All the values in the table below come from calculations, not measurements: PET-MAD-S 1.6+D3(BJ) in UPET was used to work out the surface energy and mean nearest-neighbour distance of 12 films that contain silver.

```
crystal          crystal structure    film  surface energy (J/m²)  mean nearest-neighbour distance (Å)
Ag2IBr(11-20)                  R3m   6.7 Å                   0.18                                 2.68
CuAgBrCl(11-20)               P3m1   4.0 Å                   0.23                                 2.32
Ag3BrCl2(100)                 Immm   4.0 Å                   0.33                                 2.50
AgCl(001)                rock salt   8.4 Å                   0.37                                 2.73
Ag2GeS3(010)                Cmc2_1   7.0 Å                   0.40                                 2.27
AlAgTe2(110)                 I-42d   8.8 Å                   0.46                                 2.62
InAgSe2(110)                 I-42d   8.8 Å                   0.46                                 2.56
GaAgSe2(110)                 I-42d   6.4 Å                   0.51                                 2.41
InAgS2(010)                 Pna2_1  12.3 Å                   0.53                                 2.46
AgGaS2(110)                  I-42d   6.1 Å                   0.63                                 2.28
Ag2O(111)                    Pn-3m   5.4 Å                   0.85                                 2.06
CaAgP(10-10)                 P-62m  18.0 Å                   1.35                                 2.71
```

The highest surface energy in this table is that of CaAgP(10-10), 1.35 J/m², while the lowest is that of Ag2IBr(11-20), 0.18 J/m². Sorting the table by surface energy does not put the mean nearest-neighbour distance into any recognisable order. Among the crystals in the table, 3 contain bromine. Their mean surface energy is 0.25 J/m², whereas the mean for the others is 0.62 J/m².